**Net spin moment per atom, volume per atom and density across a set of crystals of space group P6_3/mmc that contain nickel**

The table summarizes r2SCAN results from VASP for the net spin moment per atom, volume per atom and density of 6 crystals of space group P6_3/mmc that contain nickel.

| crystal | net moment per atom (μB) | volume per atom (Å³) | density (g/cm³) |
|---|---|---|---|
| CoNi3 | 1.020 | 10.591 | 9.2 |
| CsNiI3 | 0.000 | 38.608 | 4.9 |
| CsNiCl3 | 0.400 | 26.723 | 3.7 |
| Ni | 0.702 | 10.568 | 9.2 |
| RbNiI3 | 0.400 | 37.272 | 4.7 |
| RbNiCl3 | 0.400 | 24.834 | 3.4 |

- Of all entries, CsNiI3 shows the largest volume per atom, 38.608 Å³, and Ni the smallest, 10.568 Å³.
- Broadly, crystals with a larger net spin moment per atom tend to have a smaller volume per atom.
- Not every crystal follows this pattern. Compare CoNi3 and Ni, whose net spin moment per atom values are 1.020 μB and 0.702 μB, respectively. Although the net spin moment per atom of CoNi3 is larger, its volume per atom (10.591 Å³) is larger than that of Ni (10.568 Å³).